For 7 crystals that contain lanthanum we calculated the effective hole mass, electronic permittivity and bulk modulus with PBE in VASP, and the table collects those values. Keep in mind that the mean atomic mass comes from the formula, not from the calculations.

| crystal | structure | hole mass (mₑ) | electronic relative permittivity | mean atomic mass (u) | bulk modulus (GPa) |
|---|---|---|---|---|---|
| LaScB2O6 | R-3 | 1.882 | 3.688 | 30 | 133.2 |
| LaAlO3 | R-3c | 1.652 | 4.703 | 43 | 180.4 |
| LaTi2TaO8 | I-4m2 | 1.362 | 5.266 | 45 | 169.2 |
| Na2LaLuO4 | I-4m2 | 1.087 | 3.764 | 53 | 94.2 |
| LaGa2BiO6 | R3 | 1.808 | 5.645 | 58 | 127.2 |
| LaYS3 | P3m1 | 0.448 | 6.894 | 65 | 61.4 |
| La2Se2S | P-6m2 | 0.442 | 5.929 | 94 | 47.6 |

Now compare mean atomic mass with bulk modulus: crystals with a higher mean atomic mass mostly have a lower bulk modulus. Against the trend, LaAlO3 has a higher mean atomic mass than LaScB2O6, 43 u against 30 u, and a bulk modulus that is higher, 180.4 GPa against 133.2 GPa. The bulk modulus spans from 47.6 GPa for La2Se2S up to 180.4 GPa for LaAlO3.